We calculated the volume per atom, band gap and effective electron mass of 10 crystals of space group R-3m with PBE, using ABINIT 10.8.3. The results are given in the table.

| crystal | volume per atom (Å³) | band gap (eV) | electron mass (mₑ) |
|---|---|---|---|
| B6As | 9.31 | 2.65 | 0.252 |
| Li6AgBiO6 | 10.86 | 0.60 | 0.325 |
| NaLi6BiO6 | 10.86 | 1.33 | 0.469 |
| RbLi6BiO6 | 11.27 | 1.42 | 0.475 |
| CuScO2 | 13.04 | 2.23 | 0.713 |
| YInN2 | 13.86 | 1.44 | 0.168 |
| YAgO2 | 14.66 | 1.12 | 0.311 |
| LaCuO2 | 18.48 | 2.49 | 0.804 |
| BaMgS2 | 25.04 | 1.99 | 0.453 |
| CsLuS2 | 28.18 | 2.11 | 0.460 |

Of all entries, LaCuO2 has the largest effective electron mass (0.804 mₑ). YInN2 has the smallest (0.168 mₑ). Across the table, the band gap does not predict the effective electron mass in any clear way. The band gap of RbLi6BiO6 (1.42 eV) is close to that of YInN2 (1.44 eV). The effective electron mass, however, is 0.475 mₑ for RbLi6BiO6 and 0.168 mₑ for YInN2.